For 13 crystals of two elements, we calculate the maximum atomic spin moment, Fermi velocity and degree of spin polarisation near the Fermi level with PBEsol, running the calculations in SIESTA, and collect the results in the table below. All calculations start from crystal structures that PBE has already relaxed. The mean atomic mass is simple arithmetic on the formula, not an output of the calculations.

| crystal | max. spin moment of an atom (μB) | mean Fermi velocity (×10⁵ m/s) | degree of spin polarisation (%) | mean atomic mass (u) |
|---|---|---|---|---|
| FeRu (Cmmm) | 2.75 | 3.58 | 6.7 | 78 |
| CoRu (P-3m1) | 1.48 | 3.62 | 10.6 | 80 |
| CoRh (WC type) | 1.90 | 3.47 | 15.8 | 81 |
| Fe2Ru (Fmmm) | 2.64 | 3.31 | 17.5 | 71 |
| MnMo (Cmmm) | 1.64 | 4.22 | 39.5 | 75 |
| VAg3 (Cu3Au type) | 2.98 | 3.35 | 39.7 | 94 |
| NiPt (P4/nmm) | 0.73 | 2.66 | 53.5 | 127 |
| BeCo (CsCl type) | 0.41 | 3.47 | 53.8 | 34 |
| FeCo (P2_1/m) | 2.65 | 3.23 | 65.7 | 57 |
| CoCu (WC type) | 1.60 | 3.09 | 67.2 | 61 |
| NiPd (P4/nmm) | 0.78 | 2.47 | 69.0 | 83 |
| CoPd (WC type) | 1.95 | 3.19 | 74.6 | 83 |
| CoPt (CsCl type) | 1.95 | 2.35 | 86.7 | 127 |

The table shows an opposing tendency: a higher degree of spin polarisation near the Fermi level usually goes with a lower Fermi velocity. Compare BeCo with Fe2Ru. The degree of spin polarisation near the Fermi level is higher for BeCo, 53.8 % against 17.5 %, and still the Fermi velocity of BeCo is higher: 3.47 ×10⁵ m/s against 3.31 ×10⁵ m/s. The highest degree of spin polarisation near the Fermi level belongs to CoPt (86.7 %) and the lowest to FeRu (6.7 %).